Calculated band gap and effective electron mass of crystals that contain bromine

Here we look at 7 crystals that contain bromine. Their band gap and effective electron mass, given in the table, come from calculations with LDA (VWN) carried out in FLEUR MaX-R8.1. The calculations were done on structures relaxed beforehand with a separate method, r2SCAN. The mean atomic mass is fixed by the formula, so it is not among the calculated results.

```
crystal,structure,mean atomic mass (u),band gap (eV),electron mass (mₑ)
Na4Br3Cl,Pm-3m,45.9,4.05,0.32
NaAgBr2,P3m1,72.7,1.45,0.26
CsPbBr3,cubic perovskite,116.0,1.53,0.20
Tl3SbBr6,Fm-3m,121.4,0.79,0.16
CsCdBr3,cubic perovskite,97.0,0.47,0.12
CsGeBr3,cubic perovskite,89.1,0.58,0.12
CsSnBr3,cubic perovskite,98.3,0.44,0.10
```

Broadly speaking, the crystals with a larger effective electron mass are also those with a larger band gap, though the link is a tendency rather than a rule. A case that runs against it is NaAgBr2, whose effective electron mass of 0.26 mₑ exceeds the 0.20 mₑ of CsPbBr3, while its band gap of 1.45 eV is smaller than the value for CsPbBr3, 1.53 eV. Band gaps calculated with LDA (VWN) are usually smaller than measured ones.